### Calculated density, volume per atom and formation energy of crystals of space group Cm that contain silicon

We calculated the density, volume per atom and formation energy of 8 crystals of space group Cm that contain silicon with r2SCAN in the unnamed code, and the table summarizes the results.

| crystal | density (g/cm³) | volume per atom (Å³) | formation energy (eV/atom) |
|---|---|---|---|
| NbMoSi3C5 | 4.752 | 11.64 | 0.165 |
| Ti3NbSi8 | 4.450 | 14.34 | -0.516 |
| Ti3VSi8 | 4.202 | 13.80 | -0.476 |
| Ni5Pd2IrSi8 | 7.378 | 12.99 | -0.507 |
| Ti3TaSi8 | 5.313 | 14.30 | -0.486 |
| Si9GeC4 | 3.120 | 14.20 | 0.180 |
| SiC11 | 3.443 | 6.44 | 0.297 |
| SiGe | 3.917 | 21.35 | 0.026 |

The formation energy ranges from -0.516 eV/atom for Ti3NbSi8 to 0.297 eV/atom for SiC11. Crystals with a higher density mostly have a lower formation energy, though this is a tendency and not a strict rule. The trend does not hold for NbMoSi3C5 and Ti3VSi8. The density is 4.752 g/cm³ for NbMoSi3C5 and 4.202 g/cm³ for Ti3VSi8, while the formation energy is 0.165 eV/atom and -0.476 eV/atom respectively, so the formation energy of NbMoSi3C5 is higher. Take the series Ti3VSi8 -0.476 eV/atom, Ti3NbSi8 -0.516 eV/atom, Ti3TaSi8 -0.486 eV/atom. Only one element is exchanged, going down its group, yet the formation energy goes up at some steps and down at others.